Elastic constant C11 and Young's modulus of crystals of 5 elements

This table holds the elastic constant C11 and Young's modulus that I calculated for 13 crystals of 5 elements. The calculations were done with Stillinger-Weber in LAMMPS. I did not calculate the mean atomic mass. It is taken from the formula of each crystal.

```
crystal	mean atomic mass (u)	C11 (GPa)	Young's modulus (GPa)
Cd6Hg2Te6SeS (R3m)	122	75	54
Zn3Cd3TeSe3S2 (P31m)	80	113	87
Cd4Hg4TeSe4S3 (R3m)	112	91	67
Zn2CdHgSe2S2 (P3m1)	83	114	85
Zn4Hg4Te3SeS4 (P3m1)	103	107	68
Cd3HgTe2SeS (P3m1)	113	77	59
ZnCd2HgSe2S2 (R3m)	89	110	84
Cd4Hg4Te3Se4S (R3m)	124	78	55
Zn4Hg4TeSe3S4 (P3m1)	97	110	74
Zn2Cd2TeSe2S (R3m)	84	118	84
Zn2Cd2Te2SeS (P3m1)	90	95	73
Zn2Cd2TeSe2S (P3m1)	84	115	83
ZnCdHg2Te2S2 (P3m1)	112	82	56
```

The largest value of Young's modulus in this set, 87 GPa, is that of Zn3Cd3TeSe3S2. The smallest, 54 GPa, is that of Cd6Hg2Te6SeS. Crystals with a higher Young's modulus mostly have a lower mean atomic mass. This does not hold for ZnCd2HgSe2S2 and Zn2Cd2TeSe2S (P3m1). Although ZnCd2HgSe2S2 has the higher Young's modulus (84 GPa against 83 GPa), its mean atomic mass of 89 u is higher than that of Zn2Cd2TeSe2S (P3m1), 84 u.